Listed below are the Young's modulus, Debye temperature and formation energy of 11 crystals that contain silicon. The numbers come from calculations with PBEsol as the method and the unnamed code as the code.

| crystal | Young's modulus (GPa) | elastic Debye temperature (K) | formation energy (eV/atom) |
|---|---|---|---|
| Co3Ni2Si10 (C2/m) | 216.00 | 578.50 | −0.56 |
| TiZnNi3SiO8 (R3m) | 182.48 | 553.70 | −1.72 |
| VCo2WSi2 (Pmc2_1) | 336.37 | 540.43 | −0.57 |
| ZrSiN2O (Cc) | 127.25 | 493.31 | −1.85 |
| HfSi2 (Fddd) | 266.63 | 481.16 | −0.62 |
| WMoSiGe (P3m1) | 283.79 | 436.79 | −0.12 |
| PdSi (Pnma) | 177.97 | 403.96 | −0.63 |
| SiGeSn4N8 (Pm) | 113.92 | 377.02 | −0.02 |
| MgSiAsP (I2_12_12_1) | 76.97 | 372.32 | −0.35 |
| Y2Si2S7 (C2/m) | 57.22 | 316.94 | −1.20 |
| Ag2SiSe3 (Cmc2_1) | 40.49 | 189.71 | −0.22 |

Of all crystals in the table, VCo2WSi2 has the highest Young's modulus, at 336.37 GPa, and Ag2SiSe3 the lowest, at 40.49 GPa. The Young's modulus and the Debye temperature move mostly in the same direction: a higher Young's modulus usually goes with a higher Debye temperature. The Young's modulus of WMoSiGe is higher than that of TiZnNi3SiO8, 283.79 GPa compared with 182.48 GPa, and still its Debye temperature is lower: 436.79 K for WMoSiGe, 553.70 K for TiZnNi3SiO8.